**Films with (101) faces: work function, mean nearest-neighbour distance and surface energy**

Below are work function, mean nearest-neighbour distance and surface energy of 8 films with (101) faces. All values were calculated with r2SCAN in the unnamed plane-wave code.

```
crystal        crystal structure    film  work function (eV)  mean nearest-neighbour distance (Å)  surface energy (J/m²)
Th2Ag(101)                I4/mcm   6.8 Å                3.25                                3.094                  1.265
Nb8Au(101)                I4/mmm   6.4 Å                3.69                                2.679                  2.492
WGe2(101)                 I4/mmm   6.1 Å                4.91                                2.637                  1.666
TiCu(101)                 P4/nmm  13.8 Å                4.39                                2.558                  2.392
Ti4AlRu5(101)             P4/mmm   8.9 Å                3.56                                2.491                  3.103
Y2BiO2(101)               I4/mmm   7.4 Å                2.73                                2.382                  1.019
Ti2N(101)                 rutile   7.7 Å                3.00                                2.026                  2.735
VO2(101)                  rutile   4.8 Å                5.36                                1.769                  1.001
```

Between the surface energy and the work function of these crystals no clear connection appears. Of all crystals here, VO2(101) has the largest work function and Y2BiO2(101) the smallest. Y2BiO2(101) and VO2(101) have nearly the same surface energy, 1.019 J/m² and 1.001 J/m², but their work function differs clearly: 2.73 eV against 5.36 eV.